**Nickel vacancies: calculated maximum atomic spin moment, outward shift of the neighbours and maximum shift of a host atom**

I calculated the maximum atomic spin moment, outward shift of the neighbours and maximum shift of a host atom of 7 nickel vacancies with PBE, using Quantum ESPRESSO, and collect the results in the table below.

| crystal | crystal structure | defect | max. spin moment of an atom (μB) | mean outward shift of neighbours (Å) | max. shift of a host atom (Å) |
|---|---|---|---|---|---|
| RbNiCl3 | P6_3/mmc | Ni vacancy, cell of 29 atoms | 1.381 | 0.236 | 0.3 |
| MnNi6O8 | R-3m | Ni vacancy (site 2 of 2), cell of 29 atoms | 2.490 | 0.139 | 0.2 |
| Ni3SO6 | R3 | Ni vacancy (site 2 of 3), cell of 39 atoms | 1.399 | 0.130 | 0.2 |
| ZrNi5 | F-43m | Ni vacancy (16-fold site), cell of 23 atoms | 0.099 | 0.016 | 0.0 |
| MnNi3 | Cu3Au type | Ni vacancy, cell of 31 atoms | 3.292 | −0.020 | 0.1 |
| Ni | R-3m | Ni vacancy, +1.6% biaxial strain in the (111) plane, cell of 26 atoms | 0.750 | −0.024 | 0.0 |
| CoNiCu | P3m1 | Ni vacancy, cell of 26 atoms | 1.805 | −0.027 | 0.0 |

At 0.236 Å, the outward shift of the neighbours of the Ni vacancy in RbNiCl3 is the largest in the table. The smallest outward shift of the neighbours, −0.027 Å, belongs to the Ni vacancy in CoNiCu. I observe a general tendency for the outward shift of the neighbours to be larger in crystals whose maximum shift of a host atom is larger, with some exceptions. The trend breaks down for the Ni vacancy in MnNi3 relative to the Ni vacancy in ZrNi5. Its maximum shift of a host atom is larger, at 0.1 Å against 0.0 Å, but its outward shift of the neighbours is smaller, at −0.020 Å against 0.016 Å.